## Density of states near the Fermi level, distance to the site's neighbours and change in volume per atom of platinum-doped crystals

Data: density of states near the Fermi level, distance to the site's neighbours and change in volume per atom of 15 platinum-doped crystals, each value calculated in VASP with PBEsol.

```
crystal  crystal structure                                                                 defect  DOS within 0.4 eV of the Fermi level (states/eV per atom)  mean distance to neighbours (Å)  change in volume (%)
YFe2Si2             I4/mmm                                             Pt-doped, cell of 25 atoms                                                       0.73                             2.37                   1.4
Ti3Ir                Pm-3n                                             Pt-doped, cell of 32 atoms                                                       1.25                             2.78                   0.2
FeCo             CsCl type                                             Pt-doped, cell of 32 atoms                                                       0.73                             2.53                   1.2
PdAs2                 Pa-3                                             Pt-doped, cell of 24 atoms                                                       0.22                             2.50                   0.0
PdIr2W               P-6m2  Pt-doped, +0.75% biaxial strain in the (0001) plane, cell of 36 atoms                                                       0.76                             2.79                   0.1
NiSi2             fluorite                                             Pt-doped, cell of 24 atoms                                                       0.29                             2.45                   2.9
NbNiSi        half-Heusler                                             Pt-doped, cell of 24 atoms                                                       0.69                             2.58                   2.2
Ti2Ag               I4/mmm                                             Pt-doped, cell of 27 atoms                                                       0.74                             2.86                  −0.7
Zn2C                rutile                                             Pt-doped, cell of 24 atoms                                                       0.16                             2.10                   0.7
Ir                     hcp                                             Pt-doped, cell of 36 atoms                                                       1.16                             2.74                   0.2
Al2Cu               I4/mcm                                             Pt-doped, cell of 24 atoms                                                       0.36                             2.57                   1.4
Cu3SbS4              I-42m                                             Pt-doped, cell of 32 atoms                                                       0.41                             2.31                   1.2
CoNiSi2               Pmmm    Pt-doped, −3.6% biaxial strain in the (100) plane, cell of 32 atoms                                                       0.51                             2.66                   2.9
MnNiSb        half-Heusler                                             Pt-doped, cell of 24 atoms                                                       0.30                             2.62                   2.3
LiIr               WC type                                             Pt-doped, cell of 36 atoms                                                       0.59                             2.66                   0.1
```

The distance to the site's neighbours ranges from 2.10 Å for Pt-doped Zn2C to 2.86 Å for Pt-doped Ti2Ag. A higher density of states near the Fermi level generally goes with a larger distance to the site's neighbours.

Pt-doped YFe2Si2 and Pt-doped MnNiSb run against this tendency. Pt-doped YFe2Si2 has the higher density of states near the Fermi level, 0.73 states/eV per atom against 0.30 states/eV per atom, but its distance to the site's neighbours, 2.37 Å, is smaller than the 2.62 Å of Pt-doped MnNiSb. With density of states near the Fermi level values of 0.73 states/eV per atom and 0.74 states/eV per atom, Pt-doped YFe2Si2 and Pt-doped Ti2Ag are nearly alike in this respect, yet their distance to the site's neighbours is 2.37 Å and 2.86 Å, respectively. The 4 crystals that contain iridium have a mean distance to the site's neighbours of 2.74 Å. The others have a mean of 2.50 Å.